Films that contain palladium: work function and density of states near the Fermi level

For 14 films that contain palladium, work function and density of states near the Fermi level were computed at the r2SCAN+rVV10 level using VASP and are summarized in the table. All structures had been relaxed with r2SCAN prior to these calculations.

```
crystal        crystal structure    film  work function (eV)  DOS within 0.2 eV of the Fermi level (states/eV per atom)
SrPd2BiP(110)               I4mm   6.6 Å                3.63                                                       0.37
PdPtSi(100)                I-4m2  12.1 Å                5.09                                                       0.29
NiPdGe2(100)              Pmn2_1   7.0 Å                4.64                                                       0.45
LiPd2Ge(110)             Heusler  10.6 Å                4.25                                                       0.42
LiMgPdSn(110)              F-43m   6.8 Å                3.98                                                       0.38
SrPd2Ge2(100)             I4/mmm   4.4 Å                3.72                                                       0.67
PdTeSe(11-20)               P3m1   7.9 Å                4.77                                                       0.48
Pd4Se(001)               P-42_1c   8.5 Å                4.81                                                       0.70
PdTe(11-20)            NiAs type   8.3 Å                4.89                                                       0.50
PdPtSi2(010)              Pmn2_1  16.6 Å                5.01                                                       0.35
LiPd2Sn(110)             Heusler   8.9 Å                4.34                                                       0.38
Sr2AlPd2(100)               Fdd2   7.7 Å                3.02                                                       0.68
PdPt(110)                 P4/mmm  17.5 Å                5.48                                                       1.77
Y2Pd2Pb(100)              P4/mbm  11.6 Å                3.13                                                       0.47
```

No clear relation between work function and density of states near the Fermi level is apparent in this set.